# Table of maximum atomic spin moment and ionisation energy for films that contain oxygen

The table lists the calculated maximum atomic spin moment and ionisation energy of 9 films that contain oxygen, obtained with HSE06 in the unnamed plane-wave code. Prior to these calculations, the structures were relaxed with r2SCAN.

```
crystal          crystal structure    film  max. spin moment of an atom (μB)  ionisation energy (eV)
Ba2FeBiO6(110)               Fm-3m   8.7 Å                               4.1                     5.8
Sr2FeCuSO3(100)             P4/nmm   5.8 Å                               4.0                     3.5
Sr2FeO3(001)                  Immm  12.4 Å                               3.5                     2.4
TaCrO4(110)                 I4_1md   7.0 Å                               2.4                     8.1
Mg4NiO5(100)                  C2/m  17.1 Å                               1.7                     4.1
Ba3IrO6(010)                  C2/m  12.0 Å                               1.5                     4.8
CaVO3(100)                    Pnma  10.6 Å                               1.4                     4.9
VO2(101)                  P4_2/mnm   9.5 Å                               1.3                     5.8
Nb2Cu3O8(010)                  P-1   9.6 Å                               0.7                     2.7
```

The ionisation energy ranges from 2.4 eV for Sr2FeO3(001) to 8.1 eV for TaCrO4(110). For these crystals, maximum atomic spin moment and ionisation energy are not clearly related.